This section reports elastic constant C12 and lattice parameter a of 15 crystals of space group F-43m that contain iridium, computed with PBEsol in VASP.

```
crystal   C12 (GPa)  a (Å)
TaIrWMo         261   6.30
MnCoIrSi        218   5.79
TiAlIrW         190   6.15
TiAlCuIr        180   6.04
TiAlIrRu        149   6.04
MgTiGaIr        146   6.18
TiCu4Ir         143   6.66
MgZrTlIr        133   6.60
MgZrAlIr        129   6.39
MgZrInIr        129   6.56
CaHfZnIr         97   6.64
SrTiGaIr         94   6.55
Li2GaIr          93   5.92
Li2ZnIr          89   5.92
Li2CdIr          82   6.23
```

The lattice parameter a ranges from 5.79 Å for MnCoIrSi to 6.66 Å for TiCu4Ir. Sorting the crystals by elastic constant C12 gives no systematic ordering of the lattice parameter a.